The table lists the maximum atomic spin moment and density of states near the Fermi level of 8 films that contain nickel, calculated with vdW-DF-cx in SIESTA 5.4.2. The crystal structures were relaxed beforehand with PBE.

| crystal | crystal structure | film | max. spin moment of an atom (μB) | DOS within 0.2 eV of the Fermi level (states/eV per atom) |
|---|---|---|---|---|
| Ni3Pt2(001) | C2/m | 12.6 Å | 0.831 | 1.61 |
| NiPd(100) | Pmmn | 9.4 Å | 0.900 | 1.83 |
| NiPt(11-20) | WC type | 8.2 Å | 0.874 | 1.70 |
| CoNiPt(010) | Imm2 | 7.3 Å | 1.944 | 1.44 |
| Fe3Ni2(001) | Immm | 13.3 Å | 2.614 | 0.94 |
| Ni2Pd(11-20) | P-3m1 | 4.0 Å | 0.901 | 1.83 |
| FeNi(11-20) | WC type | 8.8 Å | 3.110 | 1.03 |
| NiO(001) | rock salt | 6.3 Å | 1.262 | 0.96 |

At the extremes of maximum atomic spin moment stand FeNi(11-20) with 3.110 μB and Ni3Pt2(001) with 0.831 μB. Broadly, density of states near the Fermi level and maximum atomic spin moment run opposite, so a higher density of states near the Fermi level usually means a smaller maximum atomic spin moment. Compare Ni2Pd(11-20) and Ni3Pt2(001): the density of states near the Fermi level is 1.83 states/eV per atom against 1.61 states/eV per atom, so higher for Ni2Pd(11-20), but the maximum atomic spin moment of Ni2Pd(11-20), 0.901 μB, is larger than the 0.831 μB of Ni3Pt2(001).